Mean nearest-neighbour distance and formation energy of crystals that contain vanadium

Here we have 10 crystals that contain vanadium, and for each one the table lists the mean nearest-neighbour distance and formation energy, all calculated with MACE-MPA-0 in MACE 0.3.16.

| crystal | structure | mean nearest-neighbour distance (Å) | formation energy (eV/atom) |
|---|---|---|---|
| VSn2 | Fddd | 2.79 | −0.0606 |
| Rb4VS4 | P-43m | 2.72 | −1.0524 |
| VWSi4 | F222 | 2.50 | −0.3980 |
| VAlCo2 | P4/mmm | 2.49 | −0.3587 |
| NbVS4 | Cmmm | 2.36 | −0.8060 |
| V3GeS8 | Immm | 2.31 | −0.5379 |
| ZrVSiC | R3m | 2.26 | −0.4733 |
| Ta2Nb2VC5 | R3m | 2.20 | −0.5400 |
| TiTa2VC2 | P3m1 | 2.13 | −0.5902 |
| V3WC4 | Pm-3m | 2.11 | −0.3103 |

As for mean nearest-neighbour distance and formation energy, I can't see a clear link between them in these numbers. The 3 crystals that contain sulfur have a mean formation energy of −0.7988 eV/atom, and the rest a mean of −0.3902 eV/atom.